## Bulk modulus, Poisson's ratio and longitudinal speed of sound of crystals that contain molybdenum

Below are the bulk modulus, Poisson's ratio and longitudinal speed of sound of 21 crystals that contain molybdenum. The values come from EAM calculations done in LAMMPS, not from measurement.

```
crystal              bulk modulus (GPa)  Poisson's ratio  longitudinal speed of sound (km/s)
Ti3Cu7Mo3 (R3m)                     141             0.32                                5.23
Fe2Ni2Mo (C2/m)                     151             0.33                                5.16
TiMo2 (cubic Laves)                 161             0.31                                5.80
Ta4Co2WMo (P4/mmm)                  166             0.36                                4.01
Ta4Co2WMo (P4/nmm)                  169             0.36                                4.03
Ta2CoMo (Heusler)                   173             0.37                                4.21
Ta5CoMo4 (P4/mmm)                   205             0.33                                4.75
TiTa4Mo5 (P4/mmm)                   210             0.32                                5.10
AlW2Mo3 (Pm)                        216             0.30                                5.45
FePt2Mo (Pmmm)                      218             0.38                                4.34
Ta3Mo2 (Fmmm)                       218             0.33                                4.80
Ta2Mo3 (I4/mmm)                     228             0.32                                5.21
AlPtMo6 (P-4m2)                     231             0.31                                6.02
Ta3Mo5 (Im-3m)                      236             0.32                                5.32
Ta2WMo2 (Fmmm)                      245             0.32                                5.06
Ta2WMo3 (Amm2)                      251             0.32                                5.27
TaW3Mo2 (Amm2)                      276             0.30                                5.30
WMo6 (R-3)                          277             0.30                                6.26
WMo (P4/mmm)                        289             0.29                                5.68
WMo (Cmmm)                          292             0.29                                5.72
W4Mo3 (I4/mmm)                      292             0.29                                5.60
```

- As a rule, the Poisson's ratio tends to be lower where the bulk modulus is higher.
- Compare FePt2Mo and Ti3Cu7Mo3: FePt2Mo has a higher bulk modulus, 218 GPa against 141 GPa, and still its Poisson's ratio of 0.38 is higher than the 0.32 of Ti3Cu7Mo3.
- Comparing Ta3Mo2 with TiMo2 gives another case of this kind. The bulk modulus is higher for Ta3Mo2, 218 GPa against 161 GPa for TiMo2, but the Poisson's ratio of Ta3Mo2, at 0.33, is higher than the 0.31 found for TiMo2.
- For the 3 entries that contain titanium, the bulk modulus averages 171 GPa. The remaining entries average 230 GPa.
- AlW2Mo3 and FePt2Mo have nearly the same bulk modulus (216 GPa and 218 GPa), but clearly different Poisson's ratio: 0.30 against 0.38.